Calculations with PBE in VASP provide the gap between filled and empty levels and outward shift of the neighbours of 11 point defects in crystals that contain sulfur, which are given in the table below.

```
crystal     crystal structure                                                                  defect  gap between filled and empty levels (eV)  mean outward shift of neighbours (Å)
Cd2HgSeS2                P3m1  Se vacancy, +1.6% biaxial strain in the (0001) plane, cell of 23 atoms                                       1.0                                 -0.16
WS3                    P4/ncc                                             W vacancy, cell of 31 atoms                                       0.3                                 -0.51
Cd2SeS                    R3m                                      Se-on-S antisite, cell of 28 atoms                                       0.6                                  0.09
Zn3CdS4                 P-43m                                     Cd-on-Zn antisite, cell of 32 atoms                                       1.6                                  0.16
Sc4Se3S3                    –                 Se-on-S antisite (6-fold site), sheet, cell of 20 atoms                                       1.5                                  0.05
GaInCu2S4                 I-4                                     Ga-on-In antisite, cell of 32 atoms                                       0.3                                 -0.15
Hg6TeSe2S3               P3m1                        S-on-Se antisite (site 1 of 2), cell of 36 atoms                                       0.0                                 -0.09
Zn4S3O                  P-43m                                             O vacancy, cell of 31 atoms                                       1.9                                  0.01
Sb4Te3S3                    –                        S vacancy (3-fold site), sheet, cell of 19 atoms                                       0.3                                 -0.05
TiPbSO2                  P4mm                                            Pb vacancy, cell of 29 atoms                                       0.0                                  0.16
PbS                    I4/mmm   S vacancy, +2.25% biaxial strain in the (001) plane, cell of 31 atoms                                       0.0                                 -0.03
```

Sorting the crystals by outward shift of the neighbours gives no recognizable order in the gap between filled and empty levels.